Calculated electron affinity, minimum direct gap and ionisation energy of films with (0001) faces

Using GPAW at the LDA level, we calculated the electron affinity, minimum direct gap and ionisation energy of 13 films with (0001) faces. The results are tabulated below. Structural relaxation was carried out separately, using PBEsol, before the properties were calculated.

<table>
<tr><th>crystal</th><th>crystal structure</th><th>film</th><th>electron affinity (eV)</th><th>minimum direct gap (eV)</th><th>ionisation energy (eV)</th></tr>
<tr><td>SiO2(0001)</td><td>P3_221</td><td>7.3 Å</td><td>4.79</td><td>3.76</td><td>8.51</td></tr>
<tr><td>GeO2(0001)</td><td>P3_121</td><td>5.7 Å</td><td>6.37</td><td>2.10</td><td>8.44</td></tr>
<tr><td>In2O3(0001)</td><td>–</td><td>10 Å, In at the surface</td><td>5.64</td><td>1.40</td><td>7.05</td></tr>
<tr><td>Y2O3(0001)</td><td>P-3m1</td><td>11.6 Å</td><td>2.56</td><td>4.25</td><td>6.71</td></tr>
<tr><td>Al5GaO9(0001)</td><td>–</td><td>13 Å, Ga at the surface</td><td>2.62</td><td>4.02</td><td>6.64</td></tr>
<tr><td>Ga2O3(0001)</td><td>R-3c</td><td>4.5 Å</td><td>4.12</td><td>2.44</td><td>6.54</td></tr>
<tr><td>Ge3N4(0001)</td><td>P6_3/m</td><td>7.7 Å</td><td>5.42</td><td>0.81</td><td>6.23</td></tr>
<tr><td>Si3N4(0001)</td><td>P6_3/m</td><td>4.4 Å</td><td>4.83</td><td>1.38</td><td>6.10</td></tr>
<tr><td>Al2O3(0001)</td><td>R-3c</td><td>4.3 Å</td><td>2.46</td><td>3.53</td><td>5.98</td></tr>
<tr><td>Al5InO9(0001)</td><td>–</td><td>13 Å, In at the surface</td><td>2.81</td><td>2.03</td><td>4.83</td></tr>
<tr><td>SiGe(0001)</td><td>R-3m</td><td>19.2 Å, H-capped</td><td>3.92</td><td>0.92</td><td>4.62</td></tr>
<tr><td>YIn3O6(0001)</td><td>–</td><td>10 Å, Y at the surface</td><td>2.33</td><td>2.05</td><td>4.16</td></tr>
<tr><td>ScAl5O9(0001)</td><td>–</td><td>13 Å, Sc at the surface</td><td>1.24</td><td>2.03</td><td>3.21</td></tr>
</table>

At 6.37 eV, the electron affinity of GeO2(0001) is the largest in the set. At the other end, ScAl5O9(0001) has an electron affinity of 1.24 eV. As a rule, though not in every case, the electron affinity is larger where the ionisation energy is higher. Y2O3(0001) and Si3N4(0001) go against this tendency. Y2O3(0001) has the higher ionisation energy (6.71 eV against 6.10 eV), yet its electron affinity is smaller (2.56 eV against 4.83 eV). A second departure from the trend is found for SiO2(0001) and In2O3(0001). Although the ionisation energy of SiO2(0001) is higher (8.51 eV compared with 7.05 eV), its electron affinity is smaller, at 4.79 eV against 5.64 eV for In2O3(0001). The mean electron affinity is 2.28 eV among the 4 crystals that contain aluminium and 4.44 eV among the rest.